Survey of work function and density of states near the Fermi level in films that contain silicon

We ran PW91 calculations in VASP for 11 films that contain silicon. The table gives the resulting work function and density of states near the Fermi level for each of them. We took structures that had already been relaxed with PBE.

| crystal | crystal structure | film | work function (eV) | DOS within 0.2 eV of the Fermi level (states/eV per atom) |
|---|---|---|---|---|
| Fe3Si(111) | Cu3Au type | 8.3 Å | 4.8 | 0.758 |
| VSi2(0001) | P6_422 | 8.5 Å | 4.2 | 0.715 |
| Si2GeC(11-20) | P3m1 | 5.2 Å | 5.0 | 0.479 |
| TaSi2(0001) | P6_222 | 11.0 Å | 4.2 | 0.743 |
| ZrHfSi2(010) | Pmc2_1 | 10.6 Å | 3.9 | 0.661 |
| Ti2SiGe3(100) | C2 | 8.7 Å | 4.3 | 0.565 |
| Ti2SiC(100) | Pmn2_1 | 8.9 Å | 3.9 | 0.448 |
| SiGePb4(101) | P4/mmm | 12.4 Å | 3.7 | 0.530 |
| TiSiGe(100) | Fdd2 | 4.9 Å | 4.7 | 0.514 |
| NiPtSi2(010) | Pmn2_1 | 5.4 Å | 5.1 | 0.636 |
| Ba2Sc2Si2GePb(010) | – | 8 Å, Pb at the surface | 3.1 | 0.787 |

- Among these crystals, Ba2Sc2Si2GePb(010) has the highest density of states near the Fermi level, at 0.787 states/eV per atom, while Ti2SiC(100) has the lowest density of states near the Fermi level, at 0.448 states/eV per atom.
- The density of states near the Fermi level does not follow the work function in any obvious way here.
- The mean density of states near the Fermi level is 0.509 states/eV per atom among the 3 crystals that contain titanium and 0.664 states/eV per atom among the rest.